# Iron vacancies: density of states near the Fermi level and maximum atomic spin moment

The density of states near the Fermi level and maximum atomic spin moment below were calculated for 15 iron vacancies with PBEsol, using VASP.

```json
[
  {"crystal": "Mn3Fe5", "crystal structure": "Im-3m", "defect": "Fe vacancy (next to 8 Fe), cell of 31 atoms", "DOS within 0.4 eV of the Fermi level (states/eV per atom)": 1.4, "max. spin moment of an atom (μB)": 2.017},
  {"crystal": "FeCoB2", "crystal structure": "Pmn2_1", "defect": "Fe vacancy, cell of 31 atoms", "DOS within 0.4 eV of the Fermi level (states/eV per atom)": 0.7, "max. spin moment of an atom (μB)": 1.310},
  {"crystal": "FeNi", "crystal structure": "P4/mmm", "defect": "Fe vacancy, cell of 31 atoms", "DOS within 0.4 eV of the Fermi level (states/eV per atom)": 0.9, "max. spin moment of an atom (μB)": 2.698},
  {"crystal": "Fe2Ni3Pt3", "crystal structure": "P-4m2", "defect": "Fe vacancy (next to 8 Ni and 4 Pt), −2% biaxial strain in the (001) plane, cell of 31 atoms", "DOS within 0.4 eV of the Fermi level (states/eV per atom)": 1.0, "max. spin moment of an atom (μB)": 3.052},
  {"crystal": "FeNi6Pt", "crystal structure": "P4/mmm", "defect": "Fe vacancy, cell of 31 atoms", "DOS within 0.4 eV of the Fermi level (states/eV per atom)": 1.3, "max. spin moment of an atom (μB)": 2.785},
  {"crystal": "FeP", "crystal structure": "Pnma", "defect": "Fe vacancy, cell of 31 atoms", "DOS within 0.4 eV of the Fermi level (states/eV per atom)": 0.5, "max. spin moment of an atom (μB)": 0.614},
  {"crystal": "Fe3Co2Ni", "crystal structure": "P4/mmm", "defect": "Fe vacancy (next to 8 Co and 6 Fe), cell of 23 atoms", "DOS within 0.4 eV of the Fermi level (states/eV per atom)": 0.9, "max. spin moment of an atom (μB)": 2.708},
  {"crystal": "Fe3Sn", "crystal structure": "P6_3/mmc", "defect": "Fe vacancy, cell of 23 atoms", "DOS within 0.4 eV of the Fermi level (states/eV per atom)": 0.8, "max. spin moment of an atom (μB)": 2.287},
  {"crystal": "Fe2Ni", "crystal structure": "Immm", "defect": "Fe vacancy, cell of 26 atoms", "DOS within 0.4 eV of the Fermi level (states/eV per atom)": 1.0, "max. spin moment of an atom (μB)": 2.656},
  {"crystal": "FeCo3", "crystal structure": "P4/mmm", "defect": "Fe vacancy, cell of 31 atoms", "DOS within 0.4 eV of the Fermi level (states/eV per atom)": 1.2, "max. spin moment of an atom (μB)": 2.616},
  {"crystal": "LuFe2", "crystal structure": "cubic Laves", "defect": "Fe vacancy, cell of 23 atoms", "DOS within 0.4 eV of the Fermi level (states/eV per atom)": 1.1, "max. spin moment of an atom (μB)": 1.682},
  {"crystal": "Fe7Co", "crystal structure": "Im-3m", "defect": "Fe vacancy (next to 8 Fe), cell of 31 atoms", "DOS within 0.4 eV of the Fermi level (states/eV per atom)": 0.9, "max. spin moment of an atom (μB)": 2.467},
  {"crystal": "Ga5Fe3Co8", "crystal structure": "R-3m", "defect": "Fe vacancy (site 1 of 2), cell of 47 atoms", "DOS within 0.4 eV of the Fermi level (states/eV per atom)": 0.6, "max. spin moment of an atom (μB)": 2.700},
  {"crystal": "FeCuSe2", "crystal structure": "P-42m", "defect": "Fe vacancy, cell of 31 atoms", "DOS within 0.4 eV of the Fermi level (states/eV per atom)": 0.5, "max. spin moment of an atom (μB)": 2.836},
  {"crystal": "FeNi4Pd2Pt", "crystal structure": "Pmm2", "defect": "Fe vacancy, −0.5% biaxial strain in the (010) plane, cell of 31 atoms", "DOS within 0.4 eV of the Fermi level (states/eV per atom)": 1.2, "max. spin moment of an atom (μB)": 2.886}
]
```

Maximum atomic spin moment ranges from 0.614 μB for the Fe vacancy in FeP to 3.052 μB for the Fe vacancy in Fe2Ni3Pt3. The maximum atomic spin moment does not follow the density of states near the Fermi level in any clear way. The 6 crystals that contain nickel have a mean maximum atomic spin moment of 2.798 μB. The others average 2.059 μB.